Crystals that contain iron, calculated maximum atomic spin moment, volume per atom and density

Calculations with PBE in CP2K 2026.2 gave the maximum atomic spin moment, volume per atom and density shown here. The set covers 11 crystals that contain iron. The column of mean atomic mass needs no calculation. The formula fixes it.

```
crystal      structure  mean atomic mass (u)  max. spin moment of an atom (μB)  volume per atom (Å³)  density (g/cm³)
FeMo3             R-3m                  85.9                               0.0                14.657             9.73
MnFeB8            C2/m                  19.7                               0.6                 7.327             4.47
Hf3Fe3GePb2        P-6                 132.2                               2.2                18.501            11.87
Fe2CoAu         P4/mmm                  91.9                               2.9                13.471            11.33
Fe2NiPt         I4/mmm                  91.4                               3.0                12.837            11.82
BaCaFe2O6       P4/mmm                  38.5                               3.1                11.789             5.42
FePt         CsCl type                 125.5                               3.3                14.385            14.48
FeO          rock salt                  35.9                               3.8                 9.972             5.98
AlFe2BiO6           R3                  44.4                               4.0                11.392             6.47
BaHfFe2O6           R3                  52.4                               4.0                12.744             6.82
Li4FeF7          F-43m                  18.0                               4.3                12.583             2.38
```

The volume per atom spans from 7.327 Å³ for MnFeB8 to 18.501 Å³ for Hf3Fe3GePb2. In most cases, where the volume per atom is larger, the mean atomic mass is higher. FeMo3 goes against this. Its volume per atom is larger than that of Fe2CoAu (14.657 Å³ against 13.471 Å³). Yet its mean atomic mass is lower (85.9 u against 91.9 u). The same break in the trend appears for Li4FeF7 and FeO. The volume per atom of Li4FeF7 (12.583 Å³) is larger than that of FeO (9.972 Å³). Even so, the mean atomic mass of Li4FeF7 (18.0 u) is lower than that of FeO (35.9 u).